## Substitution energy and maximum atomic spin moment of rhodium-doped crystals

We collect here the substitution energy and maximum atomic spin moment of 8 rhodium-doped crystals. Each value was computed with PBEsol using VASP.

| crystal | crystal structure | defect | substitution energy (eV) | max. spin moment of an atom (μB) |
|---|---|---|---|---|
| ZrO2 | P2_1/c | Rh-doped, cell of 24 atoms | 9.622 | 0.58 |
| La2MgCoO6 | R-3 | Rh-doped, cell of 40 atoms | 0.659 | 0.72 |
| Ni | fcc | Rh-doped, cell of 27 atoms | 0.191 | 0.74 |
| MoO3 | P2_1/c | Rh-doped, cell of 32 atoms | 7.531 | 1.09 |
| TaCo4Ir | F-43m | Rh-doped, cell of 24 atoms | 0.449 | 1.27 |
| Co | Fd-3m | Rh-doped, cell of 24 atoms | -0.272 | 1.79 |
| FeCo | CsCl type | Rh-doped, cell of 32 atoms | 0.336 | 2.71 |
| MnCo2Sn | Heusler | Rh-doped, cell of 32 atoms | -0.395 | 3.18 |

Where the substitution energy is higher, the maximum atomic spin moment is usually smaller. The trend does not hold for Rh-doped TaCo4Ir relative to Rh-doped Ni. The substitution energy is higher for Rh-doped TaCo4Ir (0.449 eV) than for Rh-doped Ni (0.191 eV). The maximum atomic spin moment of Rh-doped TaCo4Ir (1.27 μB) is nonetheless larger than that of Rh-doped Ni (0.74 μB). The mean substitution energy is 5.937 eV over the 3 crystals that contain oxygen. Over all other crystals it is 0.062 eV.

The defects are neutral. Their energies refer to atoms exchanged with the pure elements.